## Calculated density of states near the Fermi level and work function of films with (100) faces

The table lists the density of states near the Fermi level and work function of 10 films with (100) faces, calculated with rev-vdW-DF2 in CP2K. Structures: relaxed with r2SCAN before these calculations.

```
crystal	crystal structure	film	DOS within 0.2 eV of the Fermi level (states/eV per atom)	work function (eV)
ZrHf5N6(100)	C2/m	20.3 Å	0.31	2.594
LaPd2Sb2(100)	P4/nmm	7.0 Å	0.51	4.202
YRh2Ge2(100)	I4/mmm	8.2 Å	0.56	4.344
Al4CuRu(100)	I422	8.9 Å	0.53	4.397
PdSn(100)	Pnma	9.1 Å	0.40	4.466
WMo5(100)	C2/m	7.7 Å	1.00	4.483
Rh2Ru5(100)	C2/m	4.4 Å	1.56	5.020
RhW(100)	Pmma	13.2 Å	0.75	5.099
Cu2Pt(100)	I4/mmm	5.5 Å	0.73	5.503
AgAu2Pt3(100)	C2	9.3 Å	0.87	5.761
```

- The largest work function belongs to AgAu2Pt3(100), at 5.761 eV. The smallest belongs to ZrHf5N6(100), at 2.594 eV.
- Work function and density of states near the Fermi level mostly rise together: a larger work function usually means a higher density of states near the Fermi level.
- Counterexample: Cu2Pt(100) and WMo5(100). Work function: 5.503 eV and 4.483 eV. Density of states near the Fermi level: 0.73 states/eV per atom and 1.00 states/eV per atom. So Cu2Pt(100) has the larger work function and yet the lower density of states near the Fermi level.
- Likewise, PdSn(100) has a larger work function than YRh2Ge2(100) (4.466 eV compared with 4.344 eV), whereas its density of states near the Fermi level is lower (0.40 states/eV per atom compared with 0.56 states/eV per atom).